**Crystals of two elements: computed density and volume per atom**

Below you will find density and volume per atom of 11 crystals of two elements. The numbers come from PBE calculations run in the unnamed plane-wave code. Mean atomic mass is listed for reference only. It comes from the formula, not from the calculations.

```
crystal,structure,mean atomic mass (u),density (g/cm³),volume per atom (Å³)
Bi3O,P4/nmm,160.73,10.22,26.1
PdRh2,fluorite,104.08,10.06,17.2
Sn3As,Fm-3m,107.76,7.26,24.6
BeNi,CsCl type,33.85,6.31,8.9
Cs3Ir,P6_3/mmc,147.74,4.77,51.5
SiAs3,F-43m,63.21,4.70,22.3
AsF,wurtzite,46.96,4.62,16.9
TiSi2,Fddd,34.68,4.06,14.2
Sc3H2,P-3m1,27.38,3.17,14.4
MoSi5,P4/mmm,39.40,3.08,21.3
MgI2,P-1,92.70,2.98,51.6
```

- The largest volume per atom in the table belongs to MgI2, at 51.6 Å³, and the smallest to BeNi, at 8.9 Å³.
- Sorting by volume per atom mostly sorts by mean atomic mass as well: crystals with a larger volume per atom generally show a higher mean atomic mass.
- The trend breaks for SiAs3 and PdRh2. With 22.3 Å³ against 17.2 Å³, the volume per atom of SiAs3 is larger, while its mean atomic mass of 63.21 u is lower than the 104.08 u of PdRh2.
- Cs3Ir and MgI2 have nearly the same volume per atom (51.5 Å³ and 51.6 Å³), but their values for mean atomic mass differ clearly: 147.74 u against 92.70 u.